### Table of bulk modulus, density and maximum zone-centre phonon frequency without LO shift for crystals that contain arsenic

Here are bulk modulus, density and maximum zone-centre phonon frequency without LO shift for 13 crystals that contain arsenic. The calculations used PBEsol and were carried out in VASP 6.6.1.

| crystal | structure | bulk modulus (GPa) | density (g/cm³) | max. phonon at Γ, no LO shift (cm⁻¹) |
|---|---|---|---|---|
| Al3BAs2P2 | P3m1 | 87.4 | 3.25 | 673 |
| Al4As3P | P3m1 | 75.7 | 3.39 | 428 |
| Al3AsP2 | P-3m1 | 101.4 | 3.62 | 343 |
| AlGa4AsP4 | Imm2 | 82.1 | 4.06 | 433 |
| Ga3AsP2 | Imm2 | 79.3 | 4.58 | 370 |
| Al2Ga2SbAs3 | R3m | 65.2 | 4.62 | 356 |
| In4SbAsP2 | P-42m | 55.9 | 5.27 | 291 |
| In6Sb2AsP3 | P3m1 | 54.1 | 5.29 | 310 |
| In7Sb2As4P | R3m | 51.9 | 5.52 | 295 |
| GaIn3SbAs3 | Pmm2 | 54.2 | 5.60 | 229 |
| In4Sb3As | P-4m2 | 45.5 | 5.66 | 195 |
| TaSiAs | P4/nmm | 174.5 | 9.92 | 429 |
| CeIrAs | P6_3/mmc | 140.2 | 11.42 | 241 |

Crystals with a higher maximum zone-centre phonon frequency without LO shift mostly have a lower density. TaSiAs and In4SbAsP2 run against this tendency. The maximum zone-centre phonon frequency without LO shift of TaSiAs is higher, at 429 cm⁻¹ against 291 cm⁻¹. Yet its density is higher, at 9.92 g/cm³ against 5.27 g/cm³. The mean density is 4.37 g/cm³ for the 8 crystals that contain phosphorus. For the remaining crystals it is 7.44 g/cm³. The density ranges from 3.25 g/cm³ for Al3BAs2P2 to 11.42 g/cm³ for CeIrAs.